**Crystals of space group P4/mmm that contain carbon: lattice parameter c and product of resistivity and mean free path**

This table covers 8 crystals of space group P4/mmm that contain carbon. For each crystal it gives the lattice parameter c and product of resistivity and mean free path. The values come from calculations with r2SCAN, run in the unnamed plane-wave code.

| crystal | c (Å) | resistivity × mean free path (×10⁻¹⁶ Ω m²) |
|---|---|---|
| Zr2Hf2C | 4.698 | 12.4 |
| TiTaCN | 4.357 | 7.1 |
| ZrNbC2 | 4.569 | 10.4 |
| TiVC2 | 4.220 | 9.2 |
| ZrVC2 | 4.410 | 10.4 |
| HfTaC2 | 4.535 | 9.8 |
| TiWCN | 4.278 | 5.7 |
| ZrTaC2 | 4.568 | 10.0 |

In most cases, the crystal with the larger lattice parameter c also has the larger product of resistivity and mean free path. ZrTaC2 and ZrVC2 go against this tendency. The lattice parameter c of ZrTaC2 is larger, at 4.568 Å against 4.410 Å. Yet its product of resistivity and mean free path is smaller, at 10.0 ×10⁻¹⁶ Ω m² against 10.4 ×10⁻¹⁶ Ω m². 3 crystals in the table contain titanium. Their mean product of resistivity and mean free path is 7.3 ×10⁻¹⁶ Ω m². The mean for the other crystals is 10.6 ×10⁻¹⁶ Ω m².